### Table of mean nearest-neighbour distance and effective hole mass: crystals of space group P-3m1

The following table gives mean nearest-neighbour distance and effective hole mass for 18 crystals of space group P-3m1. These are calculated values, obtained with VASP 6.6.1 at the rev-vdW-DF2 level. The mean atomic mass column comes from the formula alone and involves no calculation.

```
crystal	mean nearest-neighbour distance (Å)	hole mass (mₑ)	mean atomic mass (u)
GeBi4Te7	3.0826	0.1	150
MoSeS	2.4675	0.8	69
Mg2Ga2Te2S3	2.4482	0.3	60
Ge2Sb2S5	2.6929	0.4	61
Mg2In2Te2S3	2.5824	0.3	70
MgIn2H8	1.7851	1.1	24
MgPb2S3	2.8127	0.2	89
Sc2Ge2S5	2.5981	0.6	44
Ga2Cd2O5	2.1333	1.8	49
MgH2O2	1.1993	1.3	12
TiSb2O6F2	1.8879	2.7	39
Ge2Bi2Te5	3.0337	0.1	133
In2Ge2S5	2.6240	0.7	59
Mg2Al2Te2S3	2.4374	0.3	50
TiSnS4	2.5083	0.8	49
HfSnS4	2.5667	0.8	71
PtSn4S10	2.5548	2.1	66
MgZn3I8	2.8660	0.6	103
```

Splitting the table, the 3 crystals that contain oxygen give a mean effective hole mass of 1.9 mₑ and the others 0.6 mₑ. A larger effective hole mass tends to go with a smaller mean nearest-neighbour distance, although not in every case. In2Ge2S5 and Mg2Ga2Te2S3 are an exception: the effective hole mass of In2Ge2S5 is larger (0.7 mₑ against 0.3 mₑ), but its mean nearest-neighbour distance of 2.6240 Å is larger than that of Mg2Ga2Te2S3 (2.4482 Å).